The table below gives the longitudinal speed of sound, minimum optical phonon frequency, transverse speed of sound and Young's modulus of 8 crystals that contain antimony, as calculated with MACE-MPA-0+D3(BJ) in MACE 0.3.16.

```json
[
  {"crystal": "Bi3Sb5", "structure": "R3m", "longitudinal speed of sound (km/s)": 2.36, "min. optical phonon at Γ (cm⁻¹)": 29.06, "transverse speed of sound (km/s)": 1.2, "Young's modulus (GPa)": 29.7},
  {"crystal": "In3SbAs2", "structure": "Pm", "longitudinal speed of sound (km/s)": 3.65, "min. optical phonon at Γ (cm⁻¹)": 30.32, "transverse speed of sound (km/s)": 1.8, "Young's modulus (GPa)": 47.5},
  {"crystal": "Al2In2Sb3P", "structure": "Pmm2", "longitudinal speed of sound (km/s)": 4.21, "min. optical phonon at Γ (cm⁻¹)": 41.90, "transverse speed of sound (km/s)": 2.1, "Young's modulus (GPa)": 58.1},
  {"crystal": "GeSb2O5", "structure": "Cmc2_1", "longitudinal speed of sound (km/s)": 4.11, "min. optical phonon at Γ (cm⁻¹)": 47.44, "transverse speed of sound (km/s)": 2.2, "Young's modulus (GPa)": 72.3},
  {"crystal": "Al4SbAs2P", "structure": "P3m1", "longitudinal speed of sound (km/s)": 5.93, "min. optical phonon at Γ (cm⁻¹)": 52.92, "transverse speed of sound (km/s)": 3.0, "Young's modulus (GPa)": 88.2},
  {"crystal": "KSbS2", "structure": "R-3m", "longitudinal speed of sound (km/s)": 4.45, "min. optical phonon at Γ (cm⁻¹)": 58.35, "transverse speed of sound (km/s)": 2.4, "Young's modulus (GPa)": 55.1},
  {"crystal": "TaNb3Sb4", "structure": "Pmm2", "longitudinal speed of sound (km/s)": 5.33, "min. optical phonon at Γ (cm⁻¹)": 60.19, "transverse speed of sound (km/s)": 2.8, "Young's modulus (GPa)": 194.9},
  {"crystal": "K3Ca2SbO6", "structure": "Fddd", "longitudinal speed of sound (km/s)": 6.10, "min. optical phonon at Γ (cm⁻¹)": 83.75, "transverse speed of sound (km/s)": 3.6, "Young's modulus (GPa)": 121.1}
]
```

Of all crystals listed, K3Ca2SbO6 has the highest minimum optical phonon frequency, at 83.75 cm⁻¹, and Bi3Sb5 the lowest, at 29.06 cm⁻¹. Where the minimum optical phonon frequency is higher, the transverse speed of sound is mostly higher too. An exception is seen with KSbS2 and Al4SbAs2P: KSbS2 has the higher minimum optical phonon frequency (58.35 cm⁻¹ against 52.92 cm⁻¹), yet its transverse speed of sound (2.4 km/s) is lower than that of Al4SbAs2P (3.0 km/s).